This table holds calculated formation energy and transverse speed of sound for 14 crystals that contain bromine. I ran the calculations in SIESTA at the PBE level.

```
crystal                formation energy (eV/atom)  transverse speed of sound (km/s)
Li4I3Br (Pm-3m)                             −1.58                             1.969
Li4IBr3 (Pm-3m)                             −1.73                             2.179
Na4Br3F (Pm-3m)                             −1.92                             2.113
Li3AuBr4 (I4/mmm)                           −1.22                             1.590
Cs4IBr3 (Im-3m)                             −2.09                             1.392
KTlBr2 (P-3m1)                              −1.58                             1.214
Sr2Ca2AsPBr2 (I4/mmm)                       −1.61                             2.542
K4HBr3 (Pm-3m)                              −1.54                             1.815
Ti4P2IBr (P-6m2)                            −0.79                             3.212
NaLiBrCl (R3m)                              −1.94                             2.304
InCdS2Br (C2/m)                             −0.81                             1.871
Cs4I3Br (Im-3m)                             −2.00                             1.394
Tl3Br2Cl (P-6m2)                            −1.05                             0.977
Cu4Br3Cl (Pm-3m)                            −0.21                             1.356
```

Sorting the crystals by transverse speed of sound does not bring their formation energy into any recognisable order. The formation energy of Cu4Br3Cl, −0.21 eV/atom, is the highest in the table, and that of Cs4IBr3, −2.09 eV/atom, is the lowest.